### Bulk modulus, isotopically pure lattice thermal conductivity at 300 K and Debye temperature of crystals that contain oxygen from calculation

Below are the calculated bulk modulus, isotopically pure lattice thermal conductivity at 300 K and Debye temperature of 8 crystals that contain oxygen. All values come from PET-OMAD-S calculations in UPET.

```
crystal  structure  bulk modulus (GPa)  lattice thermal conductivity at 300 K, single isotopes (W/(m K))  elastic Debye temperature (K)
AlCuO2    P6_3/mmc               179.8                                                                47                          599.3
CaO      rock salt               109.9                                                                20                          650.2
Ga2O3         C2/m               165.3                                                                15                          533.9
BaTiO3         R3m               114.5                                                                 7                          423.3
SiO2        P3_221                34.2                                                                 5                          550.4
Sr6SnO8      Fm-3m                89.1                                                                 5                          413.0
BaWO4       I4_1/a                60.3                                                                 2                          255.1
Li2MoO4     spinel                80.1                                                                 2                          507.9
```

As a tendency, the bulk modulus is higher for the crystals with a higher isotopically pure lattice thermal conductivity at 300 K. The tendency fails for SiO2 and Li2MoO4. Although SiO2 has the higher isotopically pure lattice thermal conductivity at 300 K, 5 W/(m K) against 2 W/(m K), its bulk modulus of 34.2 GPa is lower than the 80.1 GPa of Li2MoO4. AlCuO2 shows the highest bulk modulus in the table, 179.8 GPa, while SiO2 shows the lowest, 34.2 GPa.